Below are 12 films that contain oxygen with their electron affinity and band gap. All values were calculated with HSE03 in the unnamed code. These calculations start from structures relaxed earlier with PBEsol.

| crystal | crystal structure | film | electron affinity (eV) | band gap (eV) |
|---|---|---|---|---|
| Li2NbBiO6(11-20) | R-3 | 5.2 Å | 5.280 | 2.4 |
| SiGeO4(010) | Cmmm | 6.1 Å | 4.969 | 4.1 |
| NbVO5(010) | Cm | 9.2 Å | 4.708 | 2.9 |
| Ta2O5(010) | Cmmm | 13.0 Å | 4.385 | 2.1 |
| ScInO3(11-20) | R3c | 10.8 Å | 4.108 | 3.3 |
| MgCdO2(10-10) | R-3m | 3.6 Å | 4.053 | 1.4 |
| Zn2CuPbO4(110) | – | 8 Å, Pb at the surface | 4.038 | 1.6 |
| Li10V3Al5Co2O20(100) | – | 10 Å, Co at the surface | 3.870 | 0.4 |
| YNbO4(100) | P2_1 | 10.2 Å | 3.786 | 3.9 |
| ScZnGaO4(11-20) | R3m | 8.2 Å | 2.806 | 3.9 |
| Li2VAlO4(100) | – | 10 Å, V at the surface | 1.555 | 2.7 |
| HfO2(100) | P4_2/nmc | 7.1 Å | 1.532 | 5.1 |

- The electron affinity and the band gap seem to vary quite independently of each other in these crystals.
- Li2NbBiO6(11-20) has the largest electron affinity in the table, at 5.280 eV, and HfO2(100) the smallest, at 1.532 eV.
- Averaged over the 3 crystals that contain niobium, the electron affinity is 4.591 eV. For the others it is 3.480 eV.